Below are the densities of states near the Fermi level of 9 crystals of space group R3m. We calculated them with r2SCAN, using GPAW. The mean atomic mass is not a calculated result. It follows directly from the formula.

```json
[
  {"crystal": "CuGeBiSe", "mean atomic mass (u)": 106.0, "DOS within 0.2 eV of the Fermi level (states/eV per atom)": 0.103},
  {"crystal": "HfVWC2", "mean atomic mass (u)": 87.5, "DOS within 0.2 eV of the Fermi level (states/eV per atom)": 0.291},
  {"crystal": "CuGeSbSe", "mean atomic mass (u)": 84.2, "DOS within 0.2 eV of the Fermi level (states/eV per atom)": 0.098},
  {"crystal": "TiTaC", "mean atomic mass (u)": 80.3, "DOS within 0.2 eV of the Fermi level (states/eV per atom)": 0.648},
  {"crystal": "Ti2Al3PtRu4", "mean atomic mass (u)": 77.6, "DOS within 0.2 eV of the Fermi level (states/eV per atom)": 0.324},
  {"crystal": "HfCoSi2Ge2", "mean atomic mass (u)": 73.1, "DOS within 0.2 eV of the Fermi level (states/eV per atom)": 0.252},
  {"crystal": "Li3Ag3Sn2", "mean atomic mass (u)": 72.7, "DOS within 0.2 eV of the Fermi level (states/eV per atom)": 0.243},
  {"crystal": "CuGeAsSe", "mean atomic mass (u)": 72.5, "DOS within 0.2 eV of the Fermi level (states/eV per atom)": 0.135},
  {"crystal": "In2PN", "mean atomic mass (u)": 68.7, "DOS within 0.2 eV of the Fermi level (states/eV per atom)": 0.093}
]
```

The highest density of states near the Fermi level belongs to TiTaC, with 0.648 states/eV per atom. The lowest density of states near the Fermi level belongs to In2PN, with 0.093 states/eV per atom. There is no clear link between mean atomic mass and density of states near the Fermi level in this table. Split the table in two. The 3 crystals that contain selenium have a mean density of states near the Fermi level of 0.112 states/eV per atom. The others have a mean of 0.308 states/eV per atom.